Data set of crystals that contain carbon: transverse speed of sound and mean nearest-neighbour distance

The transverse speed of sound and mean nearest-neighbour distance listed here for 10 crystals that contain carbon are calculated values. We obtained them with PBEsol in GPAW.

| crystal | structure | transverse speed of sound (km/s) | mean nearest-neighbour distance (Å) |
|---|---|---|---|
| HfC | NiAs type | 3.40 | 2.355 |
| TaNbCS | Imm2 | 4.11 | 2.319 |
| HfTa3C4 | Pmmm | 4.00 | 2.227 |
| Si6Ge5C | P31m | 4.02 | 2.188 |
| TaNbC | P3m1 | 3.29 | 2.178 |
| SnC | zinc blende | 3.60 | 2.177 |
| SnC | wurtzite | 3.64 | 2.173 |
| Ge3C | P-6m2 | 2.71 | 2.114 |
| Al4CN2O | I-42m | 5.59 | 1.915 |
| TiSi2C3 | P3m1 | 4.83 | 1.913 |

The highest transverse speed of sound here is that of Al4CN2O, 5.59 km/s, and the lowest is that of Ge3C, 2.71 km/s. Sorting by mean nearest-neighbour distance does not put the crystals in any recognisable order of transverse speed of sound.